Calculated volume per atom, density of states near the Fermi level, shear modulus and Fermi velocity of crystals that contain lithium

Listed are 6 crystals that contain lithium together with their volume per atom, density of states near the Fermi level, shear modulus and Fermi velocity. The numbers come from calculations with rev-vdW-DF2, run in CP2K 2026.2.

\begin{tabular}{lrrrr}
\hline
crystal & volume per atom (Å³) & DOS within 0.2 eV of the Fermi level (states/eV per atom) & shear modulus (GPa) & mean Fermi velocity (×10⁵ m/s) \\
\hline
LiIn2Ir (Heusler) & 17.421 & 0.382 & 36.9 & 8.716 \\
LiPd2Sb (Heusler) & 16.474 & 0.437 & 23.7 & 7.414 \\
Li2InAg (F-43m) & 17.851 & 0.326 & 18.6 & 10.322 \\
LiPd2Sn (Heusler) & 16.261 & 0.422 & 17.6 & 8.282 \\
LiIn2Rh (Heusler) & 17.354 & 0.396 & 34.4 & 8.510 \\
Li2AlAg (F-43m) & 15.629 & 0.327 & 27.7 & 9.900 \\
\hline
\end{tabular}

The shear modulus spans a range from 17.6 GPa for LiPd2Sn up to 36.9 GPa for LiIn2Ir, which mark the lowest and highest values in the set. The volume per atom does not appear to depend in any clear way on the shear modulus for these crystals. The 3 crystals that contain indium have a mean shear modulus of 30.0 GPa. The others average 23.0 GPa.